### Density of states near the Fermi level and work function across a set of sheets that contain selenium

For this exercise we calculated the density of states near the Fermi level and work function of 7 sheets that contain selenium with PBE, using GPAW 26.7.0, and collected the results in the table. We did not relax the structures again, since they had already been relaxed with PBE+D3(BJ).

```
crystal,form,DOS within 0.2 eV of the Fermi level (states/eV per atom),work function (eV)
ReMoSe4,2 layers,0.45,4.15
TaNbPdSe6,2 layers,0.18,5.17
Hf3TaSe7S,2 layers,0.32,4.99
ZrSnSe4,single layer,0.22,5.72
ZrTiSn2Se8,single layer,0.22,5.59
ZrMoSe4,2 layers,0.55,5.65
TaSnSeS3,single layer,0.39,5.38
```

The work function is largest for ZrSnSe4, at 5.72 eV, and smallest for ReMoSe4, at 4.15 eV. The work function does not follow the density of states near the Fermi level in any recognisable way in this set. Averaged over the 3 crystals that contain zirconium, the work function is 5.65 eV. For the remaining crystals the average is 4.92 eV.